Below you will find 10 crystals that contain oxygen. Their band gap and mean nearest-neighbour distance were computed with PBEsol in VASP. The mean atomic mass in the table is not a calculated result. It follows directly from the formula.

| crystal | structure | mean atomic mass (u) | band gap (eV) | mean nearest-neighbour distance (Å) |
|---|---|---|---|---|
| MgWH2O5 | P-1 | 32 | 4.6 | 1.55 |
| TiSnO4 | P6_3mc | 38 | 3.9 | 1.82 |
| ScVO4 | I4_1/amd | 27 | 2.6 | 1.77 |
| SiGeSn2O8 | P-1 | 39 | 1.5 | 1.86 |
| KPb2BiO6 | I-42m | 76 | 0.9 | 2.26 |
| LiMnO2 | P-1 | 23 | 0.9 | 1.94 |
| Ni3WO6 | R3 | 46 | 0.5 | 1.93 |
| InAgO2 | P6_3/mmc | 64 | 0.3 | 2.09 |
| Cs2CoO2 | I4/mmm | 71 | 0.0 | 2.25 |
| ScTaGeO | P-6m2 | 79 | 0.0 | 2.40 |

Crystals with a larger band gap tend to have a smaller mean nearest-neighbour distance, though not in every case. The tendency does not hold for KPb2BiO6 and InAgO2. The band gap of KPb2BiO6 is 0.9 eV and that of InAgO2 is 0.3 eV, but the mean nearest-neighbour distance of KPb2BiO6 (2.26 Å) is larger than that of InAgO2 (2.09 Å).

Keep in mind that PBEsol usually gives band gaps that are smaller than the measured values.